**Computed density and volume per atom across crystals of space group I-4**

Calculations with PET-MAD-S 1.6 in UPET 0.3.1 give the density and volume per atom shown here. The set holds 13 crystals of space group I-4. Unlike the other values, the mean atomic mass is not computed. It is read off the formula.

| crystal | density (g/cm³) | volume per atom (Å³) | mean atomic mass (u) |
|---|---|---|---|
| HfZnCu2Se4 | 6.2 | 22.9 | 85.86 |
| BaNiSnTe4 | 6.2 | 31.4 | 117.88 |
| Zn5Te4Se | 5.6 | 27.3 | 91.63 |
| Ga2CuAgSe4 | 5.6 | 23.4 | 78.34 |
| Ga2CdTe4 | 5.5 | 32.7 | 108.89 |
| KLaZrTiO6 | 5.3 | 12.8 | 41.31 |
| LiIn2CuTe4 | 5.3 | 31.5 | 101.32 |
| CuAg2AsS4 | 4.8 | 21.1 | 60.31 |
| AlCu2BS4 | 3.8 | 16.2 | 36.64 |
| ZnSO4 | 3.0 | 14.8 | 26.91 |
| Li3TlH8N4 | 2.8 | 10.8 | 18.08 |
| Al4As3PO16 | 2.6 | 16.2 | 25.82 |
| Na2SrSiS4 | 2.4 | 24.9 | 36.24 |

Of all the crystals here, Ga2CdTe4 has the largest volume per atom. Its value is 32.7 Å³. The smallest volume per atom is that of Li3TlH8N4, 10.8 Å³. As a rule, a higher mean atomic mass goes with a larger volume per atom. Some crystals may not follow it. Not every crystal fits. CuAg2AsS4 has a higher mean atomic mass than Na2SrSiS4 (60.31 u against 36.24 u), but a smaller volume per atom (21.1 Å³ against 24.9 Å³). Of the crystals listed, 4 contain tellurium. On average their volume per atom is 30.7 Å³, against 18.1 Å³ for the rest.